## Calculated outward shift of the neighbours, defect formation energy and maximum shift of a host atom of point defects in crystals that contain gallium

For each of 16 point defects in crystals that contain gallium, the table gives the outward shift of the neighbours, defect formation energy and maximum shift of a host atom, computed with MACE-MPA-0 using the MACE code.

```
crystal      crystal structure                                               defect  mean outward shift of neighbours (Å)  defect formation energy (eV)  max. shift of a host atom (Å)
Sc2GaInO6                   R3                  In-on-Ga antisite, cell of 40 atoms                                  0.12                         0.824                            0.2
GaInSbAs                   R3m                         In vacancy, cell of 27 atoms                                 -0.27                         1.582                            0.3
Ga2In2AsP3                 R3m  In vacancy (next to 1 As and 3 P), cell of 31 atoms                                 -0.28                         2.174                            0.3
AlGa2P3                   P3m1           Al vacancy (site 1 of 2), cell of 35 atoms                                 -0.11                         3.765                            0.2
Ga5InN6                   P3m1            N vacancy (site 1 of 6), cell of 35 atoms                                 -0.07                         3.423                            0.1
Zn2Al3GaO8                  Cm            O vacancy (site 7 of 8), cell of 27 atoms                                 -0.16                         4.292                            0.3
Ga2In3As5                 Imm2           In vacancy (site 1 of 2), cell of 29 atoms                                 -0.34                         1.968                            0.4
AlGaIn2O6                   Cm    Ga-on-In antisite (site 1 of 2), cell of 30 atoms                                 -0.12                        -0.355                            0.2
GaIn3As2P2                  Pm                  In-on-Ga antisite, cell of 32 atoms                                  0.13                         0.069                            0.1
Al2GaAs2P                 P3m1                   P-on-Ga antisite, cell of 24 atoms                                 -0.05                         1.692                            0.1
GaAlP2                    P3m1           Ga vacancy (site 2 of 2), cell of 31 atoms                                 -0.15                         3.119                            0.2
Ga4SbAs3                 P-43m                  As-on-Sb antisite, cell of 32 atoms                                 -0.12                        -0.489                            0.1
Al4GaAs5                   R3m           As vacancy (site 2 of 5), cell of 29 atoms                                 -0.37                         3.210                            0.6
Al2Ga3SbAs4                R3m    Sb-on-Ga antisite (site 1 of 3), cell of 30 atoms                                  0.19                         1.576                            0.2
Ga4InAs5                   R3m    In-on-Ga antisite (site 2 of 4), cell of 30 atoms                                  0.13                         0.318                            0.1
AlGaSbAs                  Pmm2                  Ga-on-Al antisite, cell of 32 atoms                                  0.01                         0.135                            0.0
```

The Sb-on-Ga antisite in Al2Ga3SbAs4 has the largest outward shift of the neighbours in the table, 0.19 Å, and the As vacancy in Al4GaAs5 the smallest outward shift of the neighbours, -0.37 Å. As a loose trend, the maximum shift of a host atom is smaller in those crystals whose outward shift of the neighbours is larger. One pair that breaks the pattern is the In-on-Ga antisite in Sc2GaInO6 and the As-on-Sb antisite in Ga4SbAs3. Although the In-on-Ga antisite in Sc2GaInO6 has a larger outward shift of the neighbours (0.12 Å, compared with -0.12 Å for the As-on-Sb antisite in Ga4SbAs3), its maximum shift of a host atom is larger (0.2 Å, compared with 0.1 Å).

The defects here are neutral, and their energies refer to atoms exchanged with the pure elements.